Calculated surface energy and mean nearest-neighbour distance of films with (110) faces

Using MACE 0.3.16 at the MACE-MPA-0 level, I obtained the surface energy and mean nearest-neighbour distance for 10 films with (110) faces, as tabulated below.

```
crystal       crystal structure    film  surface energy (J/m²)  mean nearest-neighbour distance (Å)
RuO2(110)              I4_1/amd   4.0 Å                  1.410                               1.8921
MgZnO2(110)              P4/mmm   4.2 Å                  0.699                               2.1316
InN(110)            zinc blende  12.5 Å                  1.285                               2.1564
AlP(110)            zinc blende   9.7 Å                  0.859                               2.3382
GaAs(110)           zinc blende  14.2 Å                  0.570                               2.4704
FePd(110)                P4/mmm   5.7 Å                  1.690                               2.6438
AlSb(110)           zinc blende  13.1 Å                  0.529                               2.6690
CdSnSe2(110)             P4/mmm   5.8 Å                  0.153                               2.7686
Li(110)                     fcc   7.6 Å                  0.491                               2.9057
BaTe(110)             rock salt   9.8 Å                  0.488                               3.4189
```

- I find the largest mean nearest-neighbour distance for BaTe(110) and the smallest for RuO2(110), at 3.4189 Å and 1.8921 Å respectively.
- A larger mean nearest-neighbour distance mostly goes along with a lower surface energy in this set.
- Compare FePd(110) and MgZnO2(110). The mean nearest-neighbour distance of FePd(110) is larger (2.6438 Å against 2.1316 Å), but its surface energy is higher (1.690 J/m² against 0.699 J/m²), contrary to the tendency.
- For FePd(110) and AlSb(110), the surface energies (1.690 J/m² and 0.529 J/m²) differ clearly, although the mean nearest-neighbour distances (2.6438 Å and 2.6690 Å) are nearly the same.